## Computed band gap, effective electron mass and effective hole mass for crystals that contain sulfur

In the unnamed code, with r2SCAN, the band gap, effective electron mass and effective hole mass were calculated for 10 crystals that contain sulfur, and the table reports the results. Relaxation of the crystal structures had been done beforehand with PBEsol. The column of mean atomic mass needs no calculation, since it follows from the formula.

| crystal | band gap (eV) | electron mass (mₑ) | mean atomic mass (u) | hole mass (mₑ) |
|---|---|---|---|---|
| Cd10Se9S (Cm) | 1.110 | 0.102 | 93.34 | 0.249 |
| CdZnS2 (P3m1) | 1.827 | 0.188 | 60.48 | 0.572 |
| Ca4Zr3HfS12 (Pm) | 0.800 | 0.542 | 49.86 | 0.677 |
| Zn3Hg2S5 (R3m) | 0.746 | 0.132 | 75.76 | 0.393 |
| ZnPb6S7 (R-3m) | 0.345 | 0.265 | 109.50 | 0.150 |
| Li2CdSnS4 (Pmn2_1) | 2.481 | 0.293 | 46.66 | 0.689 |
| MgZn4Se4S (R3m) | 2.060 | 0.160 | 63.38 | 0.374 |
| Zn2SeS (Cm) | 2.256 | 0.162 | 60.45 | 0.339 |
| Sb4SeS5 (P2_1/m) | 1.273 | 0.476 | 72.63 | 1.044 |
| Zn5Te2S3 (C2) | 2.130 | 0.158 | 67.83 | 0.376 |

- Where the mean atomic mass is higher, the band gap is usually smaller.
- With a mean atomic mass of 67.83 u, Zn5Te2S3 exceeds Ca4Zr3HfS12 (49.86 u) in this respect, yet the band gap of Zn5Te2S3, 2.130 eV, is larger than that of Ca4Zr3HfS12, 0.800 eV.
- Among these crystals, Li2CdSnS4 has the largest band gap, at 2.481 eV, while ZnPb6S7 has the smallest, at 0.345 eV.